# The volume per atom, density and formation energy of crystals with the cubic Laves structure that contain iridium

None of the numbers below were measured. The volume per atom, density and formation energy of these 7 crystals with the cubic Laves structure that contain iridium were calculated with PET-OMat-S in UPET.

| crystal | volume per atom (Å³) | density (g/cm³) | formation energy (eV/atom) |
|---|---|---|---|
| ZrIr2 | 17.05 | 15.44 | -0.70 |
| HfIr2 | 16.87 | 18.47 | -0.67 |
| SrIr2 | 19.41 | 13.46 | -0.26 |
| YIr2 | 18.14 | 14.44 | -0.82 |
| LaIr2 | 19.31 | 15.00 | -0.73 |
| Ir2W | 15.69 | 20.05 | 0.29 |
| CaIr2 | 18.12 | 12.97 | -0.46 |

SrIr2 has the largest volume per atom in the table, at 19.41 Å³, and Ir2W the smallest, at 15.69 Å³. Crystals with a higher density tend to have a smaller volume per atom, though not in every case. Not every crystal fits. LaIr2 has a density of 15.00 g/cm³ and CaIr2 one of 12.97 g/cm³, so the density of LaIr2 is higher. Yet the volume per atom of LaIr2 is larger: 19.31 Å³ against 18.12 Å³. The heavier atoms of LaIr2 settle the comparison with CaIr2. They average 174.45 u, while those of CaIr2 average 141.51 u. Because density equals mean atomic mass over volume per atom, this outweighs the larger volume per atom of LaIr2, and LaIr2 is the denser crystal.